Calculated mean nearest-neighbour distance, refractive index at 193 nm and density for crystals that contain carbon

What follows is a table of 9 crystals that contain carbon. The mean nearest-neighbour distance, refractive index at 193 nm and density in it were calculated at the r2SCAN level with VASP. Keep in mind that the mean atomic mass comes from the formula, not from the calculations.

| crystal | mean nearest-neighbour distance (Å) | mean atomic mass (u) | refractive index at 193 nm | density (g/cm³) |
|---|---|---|---|---|
| AlGa7C6 (Pm) | 2.005 | 42 | 2.57 | 5.700 |
| Al3Ga5C6 (Pm) | 1.987 | 36 | 2.45 | 4.971 |
| CdCN2 (R-3m) | 1.517 | 38 | 1.93 | 4.752 |
| ZnCdC2N4 (R-3m) | 1.492 | 32 | 2.04 | 4.483 |
| ZnCdC2N4 (P-3m1) | 1.492 | 32 | 1.94 | 4.481 |
| CuTeCN (P6_3mc) | 1.570 | 54 | 1.93 | 3.876 |
| ScInC3N6 (Cm) | 1.392 | 25 | 2.00 | 3.655 |
| Al4C3 (R-3m) | 1.961 | 21 | 2.42 | 2.988 |
| SiC2N4 (Pn-3m) | 1.270 | 15 | 1.67 | 1.225 |

Looking down the columns, crystals with a higher refractive index at 193 nm usually also show a larger mean nearest-neighbour distance. Compare ZnCdC2N4 (R-3m) with CuTeCN. Although ZnCdC2N4 (R-3m) has the higher refractive index at 193 nm, 2.04 against 1.93, its mean nearest-neighbour distance of 1.492 Å is smaller than that of CuTeCN, 1.570 Å. Among the 3 crystals that contain aluminium, the mean refractive index at 193 nm is 2.48. The remaining crystals give 1.92.